Below are 17 point defects in crystals that contain oxygen with their maximum atomic spin moment and maximum gap near the Fermi level. The values come from r2SCAN-L calculations run in VASP 6.6.1. The structures come from an earlier relaxation with r2SCAN.

```json
[
  {"crystal": "Ta2O5", "crystal structure": "Pmmn", "defect": "5% C", "max. spin moment of an atom (μB)": 0.03, "max. gap near the Fermi level (eV)": 0.555},
  {"crystal": "CaGe2O5", "crystal structure": "Pbam", "defect": "In-doped, cell of 32 atoms", "max. spin moment of an atom (μB)": 0.19, "max. gap near the Fermi level (eV)": 2.835},
  {"crystal": "InGaZnO4", "crystal structure": "R3m", "defect": "Li-doped, cell of 49 atoms", "max. spin moment of an atom (μB)": 0.21, "max. gap near the Fermi level (eV)": 1.622},
  {"crystal": "Ge2N2O", "crystal structure": "Cmc2_1", "defect": "In-doped, cell of 40 atoms", "max. spin moment of an atom (μB)": 0.22, "max. gap near the Fermi level (eV)": 2.584},
  {"crystal": "LiNbO3", "crystal structure": "R3c", "defect": "Pd-doped, cell of 40 atoms", "max. spin moment of an atom (μB)": 0.22, "max. gap near the Fermi level (eV)": 1.345},
  {"crystal": "Sc2Si2O7", "crystal structure": "C2/m", "defect": "16.7% Pb", "max. spin moment of an atom (μB)": 0.27, "max. gap near the Fermi level (eV)": 3.134},
  {"crystal": "TiAl2O5", "crystal structure": "Cmcm", "defect": "Sn-doped, cell of 48 atoms", "max. spin moment of an atom (μB)": 0.29, "max. gap near the Fermi level (eV)": 3.128},
  {"crystal": "La2MgGeO6", "crystal structure": "R-3", "defect": "Sb-doped, cell of 70 atoms", "max. spin moment of an atom (μB)": 0.32, "max. gap near the Fermi level (eV)": 3.492},
  {"crystal": "TiO2", "crystal structure": "Pnma", "defect": "As-doped, cell of 24 atoms", "max. spin moment of an atom (μB)": 0.34, "max. gap near the Fermi level (eV)": 0.525},
  {"crystal": "SiO2", "crystal structure": "rutile", "defect": "Au-doped, cell of 48 atoms", "max. spin moment of an atom (μB)": 0.46, "max. gap near the Fermi level (eV)": 3.394},
  {"crystal": "Ba2NbGaO6", "crystal structure": "P4/mmm", "defect": "Nb vacancy, cell of 39 atoms", "max. spin moment of an atom (μB)": 0.48, "max. gap near the Fermi level (eV)": 2.395},
  {"crystal": "Sr2Ti3O8", "crystal structure": "C2/m", "defect": "Ta-doped, cell of 26 atoms", "max. spin moment of an atom (μB)": 0.50, "max. gap near the Fermi level (eV)": 2.908},
  {"crystal": "In2O3", "crystal structure": "R-3c", "defect": "Pd-doped, cell of 30 atoms", "max. spin moment of an atom (μB)": 0.59, "max. gap near the Fermi level (eV)": 1.220},
  {"crystal": "YVO4", "crystal structure": "I4_1/amd", "defect": "Ru-doped, cell of 36 atoms", "max. spin moment of an atom (μB)": 0.65, "max. gap near the Fermi level (eV)": 1.290},
  {"crystal": "Ba2TaBiO6", "crystal structure": "R-3", "defect": "W-doped, cell of 40 atoms", "max. spin moment of an atom (μB)": 0.69, "max. gap near the Fermi level (eV)": 1.774},
  {"crystal": "BiVO4", "crystal structure": "I4_1/a", "defect": "Zr-doped, cell of 24 atoms", "max. spin moment of an atom (μB)": 0.82, "max. gap near the Fermi level (eV)": 1.713},
  {"crystal": "MoO2", "crystal structure": "fluorite", "defect": "P-doped, cell of 48 atoms", "max. spin moment of an atom (μB)": 1.78, "max. gap near the Fermi level (eV)": 0.767}
]
```

P-doped MoO2 has the largest maximum atomic spin moment in the table, 1.78 μB. The smallest maximum atomic spin moment belongs to Ta2O5 with 5% C, at 0.03 μB. Between the maximum atomic spin moment and the maximum gap near the Fermi level, this table shows no clear connection.